Calculated substitution energy, change in volume per atom and distance to the site's neighbours for 13 indium-doped crystals that contain sulfur follow. Method: PBEsol, program: unnamed code.

<table>
<tr><th>crystal</th><th>crystal structure</th><th>defect</th><th>substitution energy (eV)</th><th>change in volume (%)</th><th>mean distance to neighbours (Å)</th></tr>
<tr><td>Zn5CdTe5S</td><td>P3m1</td><td>In-doped, cell of 48 atoms</td><td>0.80</td><td>0.58</td><td>2.841</td></tr>
<tr><td>Cd4TeS3</td><td>R-3m</td><td>In-doped, cell of 32 atoms</td><td>-0.10</td><td>0.39</td><td>2.710</td></tr>
<tr><td>Zn7TeSe2S4</td><td>R3m</td><td>In-doped, cell of 42 atoms</td><td>1.69</td><td>2.10</td><td>2.674</td></tr>
<tr><td>MgZnCd2TeS3</td><td>Pm</td><td>In-doped, cell of 32 atoms</td><td>1.07</td><td>1.18</td><td>2.658</td></tr>
<tr><td>MgS</td><td>P6_3mc</td><td>In-doped, cell of 32 atoms</td><td>2.84</td><td>1.87</td><td>2.628</td></tr>
<tr><td>ZnCu2SiS4</td><td>Pmn2_1</td><td>In-doped, cell of 32 atoms</td><td>1.62</td><td>2.66</td><td>2.624</td></tr>
<tr><td>TiS2</td><td>I4_1/amd</td><td>In-doped, cell of 24 atoms</td><td>3.68</td><td>3.66</td><td>2.595</td></tr>
<tr><td>Zn3Cd2Se4S</td><td>R3m</td><td>In-doped, cell of 40 atoms</td><td>1.01</td><td>0.98</td><td>2.589</td></tr>
<tr><td>Zn2Cd2SeS3</td><td>R3m</td><td>In-doped, cell of 32 atoms</td><td>1.00</td><td>1.19</td><td>2.537</td></tr>
<tr><td>Cu2HgGeS4</td><td>I-42m</td><td>In-doped, +1.5% biaxial strain in the (001) plane, cell of 32 atoms</td><td>-0.13</td><td>0.44</td><td>2.536</td></tr>
<tr><td>AlAgHg2S4</td><td>I-42m</td><td>In-doped, cell of 32 atoms</td><td>-0.19</td><td>0.92</td><td>2.517</td></tr>
<tr><td>Cd2HgS3</td><td>Imm2</td><td>In-doped, −0.75% biaxial strain in the (001) plane, cell of 30 atoms</td><td>0.53</td><td>0.92</td><td>2.501</td></tr>
<tr><td>SiS2</td><td>I-42d</td><td>In-doped, cell of 48 atoms</td><td>1.97</td><td>1.09</td><td>2.451</td></tr>
</table>

- Of all entries, In-doped TiS2 shows the highest substitution energy (3.68 eV) and In-doped AlAgHg2S4 the lowest (-0.19 eV).
- Crystals with a higher substitution energy mostly have a larger change in volume per atom as well.
- The tendency does not hold for In-doped Cd4TeS3 and In-doped AlAgHg2S4. Despite a higher substitution energy (-0.10 eV against -0.19 eV), In-doped Cd4TeS3 has a smaller change in volume per atom, 0.39 % against 0.92 %.
- Mean substitution energy: 0.07 eV for the 3 crystals that contain mercury, 1.56 eV for the rest.

The defects are treated as neutral, with energies for atom exchange against the pure elements.